### Band gap and formation energy computed for a set of crystals that contain tellurium

This table gives computed band gap and formation energy for 10 crystals that contain tellurium. The calculations used PBE+D3(BJ) as implemented in Quantum ESPRESSO. Unlike the other columns, the mean atomic mass comes from the formula.

```
crystal	band gap (eV)	mean atomic mass (u)	formation energy (eV/atom)
Al4TeSeS2 (R3m)	0.335	47.33	-0.64
Bi4Te3S3 (R3m)	0.296	131.49	-0.37
Bi2TeSeS (Pm)	0.392	131.32	-0.34
SnTeS (P3m1)	0.000	92.79	-0.25
AlTlTeSe (R3m)	0.000	109.48	-0.24
GaSb3Te3Se3 (P3m1)	0.234	105.47	-0.23
InSb3Te3Se3 (R3m)	0.000	109.98	-0.22
Sb4Te3S3 (Cm)	0.246	96.60	-0.19
Tl2GePbTe2 (R3m)	0.000	157.30	0.10
Sb2Te (P4/nmm)	0.000	123.71	0.14
```

A larger band gap usually goes with a lower formation energy in this set. Compare Sb4Te3S3 with SnTeS. The band gap is larger for Sb4Te3S3 (0.246 eV against 0.000 eV). The formation energy is higher for Sb4Te3S3 (-0.19 eV/atom against -0.25 eV/atom). Averaged over the 5 crystals that contain sulfur, the band gap is 0.254 eV. The other crystals give a mean of 0.047 eV.